Crystals of space group C2/m that contain oxygen: formation energy and band gap

This table gives calculated values of formation energy and band gap for 11 crystals of space group C2/m that contain oxygen. The calculations were done with PBEsol in GPAW 26.7.0. The mean atomic mass is included for comparison. It follows from the formula rather than from the calculations.

\begin{tabular}{lrrr}
\hline
crystal & formation energy (eV/atom) & band gap (eV) & mean atomic mass (u) \\
\hline
Zr2TiSiO8 & -3.08 & 1.524 & 32 \\
MgTiO3 & -2.94 & 3.578 & 24 \\
Ca2TaBiO6 & -2.58 & 2.206 & 57 \\
Ca3PbO4 & -2.49 & 2.529 & 49 \\
V3IrO8 & -2.00 & 0.000 & 39 \\
Sr2PtTeO6 & -1.74 & 1.949 & 59 \\
Zn2Sn3O8 & -1.58 & 1.404 & 47 \\
AlIn2FeO6 & -1.48 & 0.000 & 41 \\
Hf5C5O2 & -1.30 & 0.000 & 82 \\
ZnSnO2 & -1.11 & 0.000 & 54 \\
Co2AuBiO4 & -0.81 & 0.000 & 73 \\
\hline
\end{tabular}

The highest formation energy in this table is that of Co2AuBiO4, -0.81 eV/atom, while the lowest is that of Zr2TiSiO8, -3.08 eV/atom. There is a tendency here: the higher the formation energy, the smaller the band gap. It does not hold for every pair. Not every pair follows this. The band gap of Ca3PbO4 (2.529 eV) is larger than that of Zr2TiSiO8 (1.524 eV), even though Ca3PbO4 has a higher formation energy, -2.49 eV/atom against -3.08 eV/atom. The same thing happens with Zn2Sn3O8 and V3IrO8. Although Zn2Sn3O8 has a higher formation energy than V3IrO8 (-1.58 eV/atom versus -2.00 eV/atom), its band gap is larger (1.404 eV versus 0.000 eV).

Band gaps calculated with PBEsol are usually smaller than measured ones.